The entries in the table are the maximum atomic spin moment and mean nearest-neighbour distance of 9 crystals that contain chromium, computed with PBE in Quantum ESPRESSO 7.5.

| crystal | max. spin moment of an atom (μB) | mean nearest-neighbour distance (Å) |
|---|---|---|
| Cr2InBiO6 (R3) | 2.442 | 2.0605 |
| Cr4InCuS8 (F-43m) | 2.706 | 2.3964 |
| CrWO6 (P4/mmm) | 0.169 | 1.8502 |
| Zr2CrN3 (I4/mmm) | 2.448 | 2.1333 |
| HfCrF6 (Fm-3m) | 3.235 | 2.0239 |
| NbCrO4 (I-4m2) | 2.376 | 1.9916 |
| Cr2GaCo (Heusler) | 2.257 | 2.5591 |
| VCrO4 (Cmmm) | 1.942 | 1.9150 |
| CrB2 (P6/mmm) | 1.133 | 1.9009 |

As a rule, though not always, a crystal with a larger maximum atomic spin moment also has a larger mean nearest-neighbour distance. The trend does not hold for HfCrF6 and Cr2GaCo. With 3.235 μB, HfCrF6 has the larger maximum atomic spin moment (against 2.257 μB for Cr2GaCo), but its mean nearest-neighbour distance is smaller: 2.0239 Å against 2.5591 Å. Of the crystals listed, Cr2GaCo has the largest mean nearest-neighbour distance, 2.5591 Å, and CrWO6 the smallest, 1.8502 Å.